Results for crystals of space group Pmc2_1: volume per atom, formation energy and density

Listed below are 12 crystals of space group Pmc2_1 together with their volume per atom, formation energy and density. These values were obtained from PBEsol calculations in Quantum ESPRESSO. The mean atomic mass is not a calculated result. It follows directly from the chemical formula.

```
crystal     mean atomic mass (u)  volume per atom (Å³)  formation energy (eV/atom)  density (g/cm³)
HfTiO4                      48.4                 18.36                      -3.255             4.38
ZnCdO2                      52.4                 13.83                      -1.228             6.30
ZrHfSi2                     81.5                 16.99                      -0.964             7.96
NiPtSi2                     77.5                 13.30                      -0.656             9.67
TiCo2NiSi2                  46.8                 11.78                      -0.640             6.59
ZrVSi2                      49.6                 15.22                      -0.626             5.41
CoPtSiGe                    88.7                 13.71                      -0.544            10.74
VIrSi2                      74.8                 13.21                      -0.426             9.41
NiRuGe2                     76.3                 13.78                      -0.332             9.19
GaInAsP                     72.6                 23.87                      -0.264             5.05
VMoGe4                      72.9                 15.19                      -0.221             7.97
GaInSbP                     84.3                 26.64                      -0.169             5.26
```

A tendency is apparent: where the volume per atom is larger, the density is usually lower. The tendency is not followed by CoPtSiGe and TiCo2NiSi2. Here CoPtSiGe has the larger volume per atom, 13.71 Å³ compared with 11.78 Å³, while its density of 10.74 g/cm³ is higher than the value of 6.59 g/cm³ for TiCo2NiSi2. The atoms of CoPtSiGe are heavier on average than those of TiCo2NiSi2, at 88.7 u compared with 46.8 u. This is why CoPtSiGe is the denser of the two even though it has the larger volume per atom. Of the crystals in the table, CoPtSiGe has the highest density, at 10.74 g/cm³, and HfTiO4 has the lowest, at 4.38 g/cm³. A mean density of 9.30 g/cm³ is obtained for the 3 crystals that contain germanium, against 6.67 g/cm³ for all others. A close match in volume per atom does not imply a close match in density. The volume per atom of ZrVSi2 is 15.22 Å³ and that of VMoGe4 is 15.19 Å³, while the corresponding densities are 5.41 g/cm³ and 7.97 g/cm³.